**On the maximum gap near the Fermi level and outward shift of the neighbours of point defects in crystals that contain hydrogen**

Calculations with r2SCAN in VASP 6.6.1 yield the maximum gap near the Fermi level and outward shift of the neighbours of 11 point defects in crystals that contain hydrogen, which the table collects.

| crystal | crystal structure | defect | max. gap near the Fermi level (eV) | mean outward shift of neighbours (Å) |
|---|---|---|---|---|
| CaMg3H8 | Immm | Mg vacancy (site 1 of 2), cell of 23 atoms | 0.8 | 0.40 |
| SrH2 | fluorite | Sr vacancy, cell of 23 atoms | 1.6 | 0.33 |
| NaH | rock salt | Na vacancy, cell of 53 atoms | 4.4 | 0.17 |
| CsRbH2 | P4/mmm | Rb vacancy, cell of 31 atoms | 3.0 | 0.15 |
| LaYH6O6 | P-6 | H vacancy (site 2 of 2), cell of 27 atoms | 3.1 | 0.12 |
| MnH4Cl2O2 | C2/m | H vacancy, cell of 35 atoms | 1.2 | 0.11 |
| CsCaH3 | cubic perovskite | Ca vacancy, cell of 39 atoms | 3.2 | 0.10 |
| LiHS | Pmc2_1 | H vacancy (site 1 of 2), cell of 23 atoms | 3.2 | 0.08 |
| SrAlGeH | P3m1 | Sr vacancy, cell of 35 atoms | 1.1 | 0.01 |
| NaHO | P2_1/m | H vacancy, cell of 23 atoms | 2.3 | −0.12 |
| Li2PtH4 | I4/mmm | Pt vacancy, cell of 27 atoms | 1.6 | −0.36 |

No tendency connects the outward shift of the neighbours with the maximum gap near the Fermi level among these crystals. No crystal here exceeds the Na vacancy in NaH in maximum gap near the Fermi level, and none falls below the Mg vacancy in CaMg3H8.